Below are calculated elastic constant C13, mean nearest-neighbour distance and elastic constant C12 for 15 crystals of space group R3m. Method: PET-MAD-S 1.6, program: UPET. The mean atomic mass is simply taken from each formula and isn't part of the calculated results.

```
crystal        C13 (GPa)  mean nearest-neighbour distance (Å)  mean atomic mass (u)  C12 (GPa)
ZnSnSbAs            26.0                                2.597                    95      29.22
Zn3Cd4Te6Se         26.4                                2.689                   106      29.19
CdHgTeS             32.2                                2.637                   118      35.49
Al4In4SbAs3P4       34.8                                2.448                    65      43.11
AlGa3TlP5           38.0                                2.383                    60      44.02
Si12GeSn            39.0                                2.372                    38      48.13
ZnGeN2              71.3                                1.869                    42     107.59
In3Au2Pd            72.6                                2.724                   141      82.52
Si6GeC3             73.5                                1.962                    28      52.33
Ga3Pt2Sn            90.6                                2.578                   120      91.59
GaB4N5              94.5                                1.571                    18     129.91
B5P2N3              95.6                                1.648                    16     122.81
InB4N5             112.7                                1.642                    23     128.42
VWCS               151.7                                2.214                    70     105.81
Ti4WC2N3           183.9                                2.124                    44     148.93
```

On the whole, elastic constant C12 goes up with elastic constant C13: where the elastic constant C13 is higher, the elastic constant C12 tends to be higher too. Compare VWCS and GaB4N5: VWCS has an elastic constant C13 of 151.7 GPa and GaB4N5 one of 94.5 GPa, so VWCS has the higher elastic constant C13. Its elastic constant C12 is lower, though: 105.81 GPa for VWCS, 129.91 GPa for GaB4N5. Si6GeC3 and ZnGeN2 are another exception: Si6GeC3 has the higher elastic constant C13 (73.5 GPa against 71.3 GPa), yet its elastic constant C12 is lower (52.33 GPa against 107.59 GPa). For the 5 crystals that contain nitrogen, the elastic constant C12 averages 127.53 GPa. The others average 56.14 GPa. The elastic constant C12 runs from 29.19 GPa for Zn3Cd4Te6Se up to 148.93 GPa for Ti4WC2N3.